# Volume per atom and minimum optical phonon frequency of crystals of space group I4/mmm

Listed here are 7 crystals of space group I4/mmm with their volume per atom and minimum optical phonon frequency. The values come from calculations with PET-OMat-S, run in UPET 0.3.1.

```
crystal	volume per atom (Å³)	min. optical phonon at Γ (cm⁻¹)
Zn4CBr4	18.9	-111
Ni4AgSn2Sb	17.6	-92
Sr2Ti2Sb2OF2	20.2	68
Hf2Cu	18.7	121
Hf2TiC3	11.8	129
CeCo2Si2	15.2	143
Al3W	15.2	180
```

The volume per atom ranges from 11.8 Å³ for Hf2TiC3 to 20.2 Å³ for Sr2Ti2Sb2OF2. The minimum optical phonon frequency and the volume per atom mostly move in opposite directions in this table. Al3W runs against this tendency: its minimum optical phonon frequency of 180 cm⁻¹ is higher than that of Hf2TiC3 (129 cm⁻¹), yet its volume per atom, 15.2 Å³, is larger than the 11.8 Å³ of Hf2TiC3. Where a phonon frequency in the table is negative, it should be read as imaginary. The structure in that case is not stable in this form.